### Point defects in crystals that contain germanium and their maximum gap near the Fermi level and maximum atomic spin moment

This table holds the maximum gap near the Fermi level and maximum atomic spin moment of 16 point defects in crystals that contain germanium. The numbers come from PBEsol calculations run in VASP 6.6.1. The structures used here come from an earlier relaxation with PBE, which is another method.

| crystal | crystal structure | defect | max. gap near the Fermi level (eV) | max. spin moment of an atom (μB) |
|---|---|---|---|---|
| Hf2SiGeO8 | I-4 | Hf vacancy (site 1 of 2), cell of 23 atoms | 3.6 | 0.62 |
| HfGeO4 | I4_1/a | Ge vacancy, cell of 23 atoms | 3.4 | 0.59 |
| Zr2SiGeO8 | I-4 | Ta-doped, cell of 24 atoms | 3.2 | 0.67 |
| Si2GeN4 | Pm | Ge vacancy (site 2 of 2), cell of 27 atoms | 2.8 | 0.64 |
| KAgGeF6 | F-43m | Al-doped, cell of 36 atoms | 2.6 | 0.20 |
| Mg2GeSnO6 | R3 | Mg vacancy (site 2 of 2), cell of 39 atoms | 1.9 | 0.27 |
| ZrHfGe2O8 | I-4 | Sb-doped, cell of 24 atoms | 1.9 | 0.22 |
| Si5GeN8 | Pm | N interstitial, cell of 43 atoms | 1.7 | 0.29 |
| Li6MoGeO8 | P2 | 6.25% F | 1.6 | 0.75 |
| SiGeS4 | I-4 | Bi-doped, cell of 30 atoms | 1.4 | 0.13 |
| Ge2N2O | Cmc2_1 | N vacancy, cell of 29 atoms | 1.3 | 0.17 |
| GeSnO4 | Cmmm | Ge vacancy, cell of 23 atoms | 1.2 | 0.47 |
| SiGe3O8 | P2/m | 6.25% N | 0.9 | 0.54 |
| MgGeP2 | I-42d | P vacancy, cell of 31 atoms | 0.7 | 0.10 |
| TiGeO4 | Cmmm | V-doped, cell of 24 atoms | 0.6 | 0.81 |
| GeO2 | P4_2/mnm | N-doped, cell of 24 atoms | 0.6 | 0.56 |

In this table, maximum atomic spin moment and maximum gap near the Fermi level show no clear relation. The P vacancy in MgGeP2 has the smallest maximum atomic spin moment of all entries. V-doped TiGeO4 has the largest maximum atomic spin moment. Take the 11 crystals that contain oxygen. On average, their maximum atomic spin moment is 0.52 μB. The other crystals average 0.27 μB.